Below are 7 crystals that contain silver. Their mean nearest-neighbour distance, elastic constant C44, shear modulus and longitudinal speed of sound were calculated using PET-OMAD-S as implemented in UPET 0.3.1.

```
crystal,structure,mean nearest-neighbour distance (Å),C44 (GPa),shear modulus (GPa),longitudinal speed of sound (km/s)
AgHF2,R-3m,1.468,4.14,3.82,3.50
Sc2CuAgS4,I-42m,2.348,13.76,12.27,4.81
AgSbSeS,R3m,2.735,23.79,21.04,3.84
YInAg2,Heusler,2.978,42.34,25.76,3.69
AlAgSiTe4,I-4,2.589,27.06,19.37,3.29
Ag4Au,R-3m,2.857,34.44,39.05,3.74
InAgAu2,P3m1,2.860,31.83,23.32,3.16
```

At the top end, YInAg2 reaches a mean nearest-neighbour distance of 2.978 Å, and at the bottom end AgHF2 has 1.468 Å. On the whole, the mean nearest-neighbour distance is larger where the elastic constant C44 is higher. The tendency does not hold for AlAgSiTe4 against AgSbSeS: the elastic constant C44 is higher for AlAgSiTe4 (27.06 GPa against 23.79 GPa), whereas its mean nearest-neighbour distance is smaller (2.589 Å against 2.735 Å). Some of these crystals exist only on paper, and calculations of this sort do not show which of them can be made.